Table of substitution energy and density of states near the Fermi level for point defects in crystals that contain silicon

Below are calculated substitution energy and density of states near the Fermi level for 8 point defects in crystals that contain silicon. The values come from PBEsol calculations run in CP2K.

```
crystal     crystal structure                                                                defect  substitution energy (eV)  DOS within 0.4 eV of the Fermi level (states/eV per atom)
Si5C                    I-4m2                                            Co-doped, cell of 54 atoms                       0.1                                                        0.1
Si3GeC2                  Pmm2                                             B-doped, cell of 24 atoms                       0.2                                                        0.1
Ti2PtIrSi4                 Pm                                            Hf-doped, cell of 32 atoms                       0.3                                                        0.5
SrSi2                I4_1/amd                                             K-doped, cell of 30 atoms                       1.7                                                        0.3
ZrTiSi2Ge2                 C2                                            Cu-doped, cell of 36 atoms                       1.4                                                        0.4
WSiGe                  P4/mmm                                            Sn-doped, cell of 24 atoms                       1.5                                                        0.2
Si3Ge2C                  P3m1  B-doped, +2.25% biaxial strain in the (0001) plane, cell of 24 atoms                      -1.4                                                        0.1
Si5Sn3                     P1                                            As-doped, cell of 32 atoms                       0.2                                                        0.2
```

A higher density of states near the Fermi level mostly goes with a higher substitution energy. Compare Hf-doped Ti2PtIrSi4 and K-doped SrSi2: density of states near the Fermi level 0.5 states/eV per atom and 0.3 states/eV per atom, substitution energy 0.3 eV and 1.7 eV. Despite the higher density of states near the Fermi level, Hf-doped Ti2PtIrSi4 has the lower substitution energy. Averaged over the 3 crystals that contain carbon, the density of states near the Fermi level is 0.1 states/eV per atom, against 0.3 states/eV per atom for the rest. Defect energies are for neutral defects, with atoms exchanged against the pure elements.